Gap between filled and empty levels and maximum atomic spin moment across antimony-doped crystals

For 14 antimony-doped crystals we have calculated the gap between filled and empty levels and maximum atomic spin moment with HSE06, and the runs were done in VASP 6.6.1. The results are tabulated below. Before these calculations, all structures were relaxed with r2SCAN.

| crystal | crystal structure | defect | gap between filled and empty levels (eV) | max. spin moment of an atom (μB) |
|---|---|---|---|---|
| MgSe | wurtzite | Sb-doped, cell of 48 atoms | 1.178 | 0.44 |
| Sc2S3 | Fddd | Sb-doped, cell of 40 atoms | 0.658 | 0.44 |
| Ca2SiO4 | I4/mmm | Sb-doped, cell of 35 atoms | 1.097 | 0.40 |
| BeCd3S4 | P-43m | Sb-doped, cell of 32 atoms | 0.113 | 0.39 |
| MgSiO3 | C2/c | Sb-doped, cell of 60 atoms | 1.886 | 0.36 |
| SrSiO3 | cubic perovskite | Sb-doped, cell of 40 atoms | 0.329 | 0.35 |
| Si2SnN4 | Pm | Sb-doped, cell of 28 atoms | 1.300 | 0.32 |
| K2Te | antifluorite | Sb-doped, cell of 24 atoms | 0.946 | 0.32 |
| Mg2SiO4 | P-3m1 | Sb-doped, cell of 42 atoms | 1.474 | 0.30 |
| YHSe | P-6m2 | Sb-doped, cell of 24 atoms | 0.000 | 0.29 |
| Rb5CuSe3 | P-62m | Sb-doped, cell of 27 atoms | 0.970 | 0.27 |
| InTe | – | Sb-doped, sheet, cell of 36 atoms | 0.612 | 0.26 |
| Si3Ge3N8 | R3 | Sb-doped, cell of 28 atoms | 1.003 | 0.21 |
| BeAg2SiS4 | I-4 | Sb-doped, cell of 40 atoms | 0.700 | 0.14 |

Maximum atomic spin moment and gap between filled and empty levels do not appear to be connected in any clear way across these crystals. The gap between filled and empty levels is largest for Sb-doped MgSiO3 (1.886 eV) and smallest for Sb-doped YHSe (0.000 eV).